The values below are calculated, not measured. They give the band gap, density and volume per atom of 11 crystals of space group C2/m that contain oxygen, from PBEsol runs in CP2K 2026.2.

| crystal | band gap (eV) | density (g/cm³) | volume per atom (Å³) |
|---|---|---|---|
| Co3PdPt2O6 | 0.000 | 10.48 | 10.2 |
| Bi4AsIO4 | 0.000 | 8.99 | 20.4 |
| TiRuBi2O6 | 0.000 | 8.90 | 12.4 |
| Ta6O13 | 0.000 | 8.58 | 13.2 |
| HfTiO4 | 2.683 | 6.41 | 12.5 |
| HfTi3O8 | 1.895 | 5.74 | 10.8 |
| Sr2TiSnO6 | 2.812 | 5.71 | 12.7 |
| Zr3SiO8 | 2.273 | 5.17 | 11.5 |
| ZrSi2GeO8 | 2.785 | 5.02 | 9.6 |
| Ba2Cu2O3 | 1.733 | 5.00 | 21.3 |
| Mg2VO3 | 0.170 | 4.25 | 9.6 |

For these crystals, the volume per atom and the density do not seem to be related. Mean atomic mass over volume per atom gives the density. The mass is in u and the volume in Å³. A factor of 1.6605 then gives g/cm³.